**A table of maximum atomic spin moments for crystals of four elements**

The following table gives calculated values for the maximum atomic spin moments of 14 crystals of four elements. The calculations were carried out in VASP with rSCAN. We should point out that the mean atomic mass is simply obtained from the formula and was not calculated.

```
crystal     structure  max. spin moment of an atom (μB)  mean atomic mass (u)
TiNb4C2N3       P-6m2                               0.1                 48.55
FeCoSiGe         P2_1                               1.0                 53.87
HfTiV2O8         C222                               1.1                 38.02
BaSrRu2O6        Imm2                               1.4                 52.31
Fe5CoNi2B8         Pm                               2.3                 33.88
CrFeNiPt         Pmm2                               3.1                 90.40
Sr2FeNiO6      P4/mmm                               3.1                 38.58
CrFePdPt         Pmm2                               3.4                102.34
BaZrFe2O6      P4/mmm                               3.5                 43.62
CrFeAuPt         Pmm2                               3.6                124.97
Li2MnAlO4      Pmn2_1                               3.6                 19.97
ZrMnAlCo        F-43m                               3.8                 58.02
Li2AlFeO4      Pmn2_1                               4.0                 20.09
GdNi2B2C       I4/mmm                               6.8                 51.38
```

Of the crystals in the table, GdNi2B2C has the largest maximum atomic spin moment, 6.8 μB, and TiNb4C2N3 has the smallest, 0.1 μB. For the crystals listed, maximum atomic spin moment and mean atomic mass appear to be unrelated.